Results for crystals that contain hafnium: net spin moment per atom, density and volume per atom

The following table holds the net spin moment per atom, density and volume per atom of 11 crystals that contain hafnium. Each value was obtained from a PBEsol calculation in VASP 6.6.1.

| crystal | net moment per atom (μB) | density (g/cm³) | volume per atom (Å³) |
|---|---|---|---|
| ZrHfMn4 (P6_3mc) | 0.278 | 9.93 | 13.64 |
| HfFe2 (cubic Laves) | 1.011 | 11.87 | 13.54 |
| Sr3HfVO7 (I4mm) | 0.060 | 6.23 | 13.41 |
| Hf2TiMoO8 (P2) | 0.166 | 6.76 | 12.87 |
| HfTa2VO8 (C222) | 0.211 | 7.76 | 12.82 |
| HfTi2VO8 (P-4m2) | 0.076 | 5.35 | 11.73 |
| Hf2ZnCuO6 (R3) | 0.100 | 8.55 | 11.31 |
| HfCrO2 (P321) | 0.542 | 9.88 | 11.03 |
| Hf3CrN4 (Pm-3m) | 0.377 | 12.29 | 10.87 |
| ZrHf2VN4 (Cmmm) | 0.119 | 10.65 | 10.82 |
| HfTaCrN3 (Imm2) | 0.322 | 12.30 | 10.20 |

Where the net spin moment per atom is larger, the density is usually higher too. Compare HfFe2 with HfTaCrN3. The net spin moment per atom is 1.011 μB for HfFe2 and 0.322 μB for HfTaCrN3. The density, however, is 11.87 g/cm³ for HfFe2 and 12.30 g/cm³ for HfTaCrN3, so it is lower for HfFe2. Of all crystals in the table, HfFe2 has the largest net spin moment per atom, at 1.011 μB. The smallest net spin moment per atom belongs to Sr3HfVO7, at 0.060 μB.

Such calculations cannot establish that all of these crystals can be made. Some of them have only been described on paper.